The table below lists band gap and electron affinity for 14 films with (010) faces that contain oxygen, calculated with PBEsol in VASP.

| crystal | crystal structure | film | band gap (eV) | electron affinity (eV) |
|---|---|---|---|---|
| Au2O3(010) | Fdd2 | 9.6 Å | 0.197 | 6.34 |
| GeSnO4(010) | P2_1/c | 7.0 Å | 1.831 | 6.28 |
| Zn3CdO4(010) | Cm | 5.0 Å | 1.300 | 4.64 |
| Si2CSO(010) | Cc | 9.3 Å | 2.001 | 4.23 |
| Hf2In2O7(010) | C2/m | 4.5 Å | 2.501 | 4.08 |
| ZrHfO4(010) | Pc | 5.0 Å | 3.432 | 3.82 |
| TaNbO5(010) | Cm | 5.8 Å | 2.401 | 3.79 |
| LiHC2O2(010) | P-1 | 4.7 Å | 2.748 | 3.42 |
| TiSiN2O(010) | Cc | 5.8 Å | 1.969 | 3.30 |
| LuTaO4(010) | P2/c | 5.4 Å | 4.600 | 3.17 |
| BaSrZn2S2O2(010) | Amm2 | 5.8 Å | 1.972 | 2.82 |
| KLaC2O6(010) | C2/m | 5.0 Å | 3.893 | 2.52 |
| ZrO2(010) | Pnma | 5.1 Å | 3.589 | 2.20 |
| Y2Hf2O7(010) | C2/m | 14.1 Å | 3.580 | 2.09 |

Of all entries, LuTaO4(010) shows the largest band gap (4.600 eV) and Au2O3(010) the smallest (0.197 eV). Broadly, a larger electron affinity comes with a smaller band gap in this table, although the pattern is not strict. ZrHfO4(010) and BaSrZn2S2O2(010) go against this tendency. ZrHfO4(010) has the larger electron affinity (3.82 eV against 2.82 eV), yet its band gap is larger (3.432 eV against 1.972 eV).